**A table of band gap on the k-point mesh and maximum atomic spin moment for crystals that contain fluorine**

We calculated the band gap on the k-point mesh and maximum atomic spin moment of 14 crystals that contain fluorine with PBE+U, using VASP, and collect the results here. A gap below 0.1 eV counts as zero.

| crystal | structure | gap on the k-point mesh (eV) | max. spin moment of an atom (μB) |
|---|---|---|---|
| KZr2NiF11 | P-1 | 5.8 | 1.86 |
| Cs3MnCo2F9 | P6_3/mmc | 3.4 | 4.66 |
| FeAg4F7 | F-43m | 1.0 | 4.40 |
| Mn4Sn2O9F2 | C2/m | 0.0 | 3.33 |
| LiV2O2F3 | Cc | 1.6 | 1.95 |
| Rb2Mn2O3F2 | C2/m | 0.0 | 3.98 |
| CrSnO2F2 | C2/c | 0.0 | 2.91 |
| CdFeCuF6 | P-31c | 0.1 | 4.30 |
| Na2VCdF7 | Imma | 2.5 | 1.89 |
| MnCrO3F2 | Cmcm | 0.3 | 4.60 |
| RbMgFeF6 | Imma | 3.8 | 4.43 |
| YV2F11 | I4/mcm | 1.9 | 0.99 |
| BaLiMn2F11 | I4/mcm | 2.5 | 2.95 |
| ZrMnCu2F8 | I-4 | 0.6 | 4.70 |

The maximum atomic spin moment is largest for ZrMnCu2F8, with 4.70 μB, and smallest for YV2F11, with 0.99 μB. Knowing the band gap on the k-point mesh of a crystal here tells you little about its maximum atomic spin moment.